The table below lists the electron affinity and minimum direct gap of 10 films with (001) faces, all calculated with PBE in VASP 6.6.1. The geometries were taken from an earlier relaxation performed with PBEsol.

| crystal | crystal structure | film | electron affinity (eV) | minimum direct gap (eV) |
|---|---|---|---|---|
| CsBSe3(001) | P2_1/c | 11.8 Å | 3.044 | 1.6 |
| HfTiO4(001) | P2/c | 5.0 Å | 3.163 | 2.9 |
| InSb(001) | Pa-3 | 7.9 Å | 3.908 | 0.7 |
| SnO2(001) | Pbcn | 10.5 Å | 6.613 | 0.7 |
| PbF2(001) | P2_12_12_1 | 16.1 Å | 2.271 | 4.3 |
| NbAlO4(001) | C2/m | 18.5 Å | 3.631 | 3.3 |
| TiO2(001) | P4_2/mnm | 7.4 Å | 4.105 | 1.7 |
| CsI(001) | rock salt | 7.6 Å | 1.429 | 4.0 |
| HfO2(001) | rutile | 8.0 Å | 1.999 | 3.2 |
| Na3SbSe4(001) | I-43m | 7.4 Å | 4.297 | 1.6 |

Taken as a whole, the entries with a larger electron affinity show a smaller minimum direct gap in most cases. One departure concerns NbAlO4(001) and CsBSe3(001). The electron affinity is 3.631 eV for NbAlO4(001) and 3.044 eV for CsBSe3(001), while the minimum direct gap is 3.3 eV and 1.6 eV respectively, so the minimum direct gap of NbAlO4(001) is larger despite the larger electron affinity.